# Films with (110) faces that contain oxygen: band gap and surface energy

Band gap and surface energy of 9 films with (110) faces that contain oxygen, from PBE calculations in Quantum ESPRESSO.

```
crystal,crystal structure,film,band gap (eV),surface energy (J/m²)
LiCoO2(110),P4/mmm,4.2 Å,0.000,0.325
LiTiO2(110),P4/mmm,4.2 Å,0.000,0.656
CdO(110),zinc blende,10.9 Å,0.471,0.688
AgBiO2(110),Pmc2_1,7.0 Å,1.212,0.103
Zn3SO2(110),Cmc2_1,15.5 Å,1.560,0.518
MgO(110),rock salt,22.5 Å,2.144,2.139
TiSnO4(110),I4_1md,9.5 Å,2.293,0.753
Al2O3(110),C2/m,11.4 Å,3.236,1.861
TaAlO4(110),C2/m,3.6 Å,4.213,0.730
```

Crystals with a larger band gap mostly have a higher surface energy. For TaAlO4(110) the band gap is larger than for MgO(110) (4.213 eV, 2.144 eV), but the surface energy is lower (0.730 J/m², 2.139 J/m²).